The ionisation energy and minimum direct gap of 10 films that contain silicon were computed with VASP, using PBE+D3(BJ), and are shown in the following table. The crystal structures had been relaxed with PBEsol before these calculations.

| crystal | crystal structure | film | ionisation energy (eV) | minimum direct gap (eV) |
|---|---|---|---|---|
| SiO2(001) | P4_12_12 | 8.8 Å | 8.094 | 3.62 |
| SiGeO4(010) | Cmmm | 6.1 Å | 7.958 | 2.42 |
| SiGeN2O(100) | P2_1 | 19.2 Å | 6.796 | 3.08 |
| Si2N2O(010) | Cmc2_1 | 11.0 Å | 6.569 | 3.28 |
| Si3N4(0001) | P6_3/m | 4.4 Å | 5.838 | 1.33 |
| Al2SiGeO7(010) | Cm | 3.9 Å | 5.688 | 1.17 |
| SiC(110) | zinc blende | 4.6 Å, H-capped | 5.247 | 2.85 |
| SnGeSiC(11-20) | P3m1 | 3.7 Å | 4.754 | 0.77 |
| SiSn3(11-20) | P3m1 | 8.8 Å, H-capped | 4.674 | 1.32 |
| SiGeSn(001) | C2/m | 10.6 Å, H-capped | 4.667 | 0.88 |

If one sorts the crystals by minimum direct gap, the ionisation energy mostly increases along with it: a larger minimum direct gap tends to come with a higher ionisation energy. One exception is Si2N2O(010). Its minimum direct gap is larger than that of SiGeO4(010) (3.28 eV against 2.42 eV), and still its ionisation energy, at 6.569 eV, is lower than that of SiGeO4(010), at 7.958 eV.